# Density of states near the Fermi level and lattice parameter a for a set of crystals with the zinc-blende structure

Below are 17 crystals with the zinc-blende structure. Their density of states near the Fermi level and lattice parameter a come from PBEsol calculations run in the unnamed code.

| crystal | DOS within 0.2 eV of the Fermi level (states/eV per atom) | a (Å) |
|---|---|---|
| FeN | 0.64 | 4.1751 |
| CuO | 1.14 | 4.4494 |
| MoN | 1.03 | 4.6027 |
| WN | 0.91 | 4.6197 |
| MoC | 0.59 | 4.6451 |
| NbC | 0.49 | 4.8003 |
| NiAs | 0.78 | 5.2135 |
| NiGe | 0.52 | 5.2425 |
| PtSi | 0.40 | 5.3713 |
| CuSe | 0.77 | 5.3994 |
| PtGe | 0.42 | 5.5494 |
| TaGe | 0.82 | 5.7784 |
| CuTe | 0.72 | 5.7867 |
| GeSn | 0.05 | 6.1162 |
| GePb | 0.17 | 6.3261 |
| GaBi | 0.11 | 6.3336 |
| TlBi | 0.24 | 6.8520 |

The density of states near the Fermi level is highest for CuO (1.14 states/eV per atom) and lowest for GeSn (0.05 states/eV per atom). In most cases a crystal whose density of states near the Fermi level is higher than another's has a lattice parameter a that is smaller. One case against the tendency: TaGe has a density of states near the Fermi level of 0.82 states/eV per atom and NbC one of 0.49 states/eV per atom, but the lattice parameter a of TaGe (5.7784 Å) is larger than that of NbC (4.8003 Å). Taking only the 3 crystals that contain copper, the mean density of states near the Fermi level comes to 0.88 states/eV per atom, against 0.51 states/eV per atom for the remaining ones.